### Calculated densities of states near the Fermi level for crystals that contain hafnium

The 7 crystals that contain hafnium in the table come with their densities of states near the Fermi level. These are PBEsol results from SIESTA. Before these calculations, all structures had been relaxed with r2SCAN. The column for mean atomic mass comes from the formula alone.

| crystal | mean atomic mass (u) | DOS within 0.2 eV of the Fermi level (states/eV per atom) |
|---|---|---|
| HfAlCN (R3m) | 57.9 | 0.0 |
| HfSi (Pnma) | 103.3 | 0.2 |
| ZrHf3N4 (Pm-3m) | 85.3 | 0.3 |
| HfTaNbC3 (I4mm) | 81.4 | 0.3 |
| Hf5Si4N (R-3m) | 101.9 | 0.4 |
| ZrHf2TaSi4 (Pmm2) | 92.7 | 0.4 |
| Hf2TiMoN4 (P4mm) | 69.6 | 0.5 |

Of all entries, Hf2TiMoN4 has the highest density of states near the Fermi level, 0.5 states/eV per atom. HfAlCN has the lowest one, 0.0 states/eV per atom. In these crystals, density of states near the Fermi level and mean atomic mass do not appear to be related in any clear way.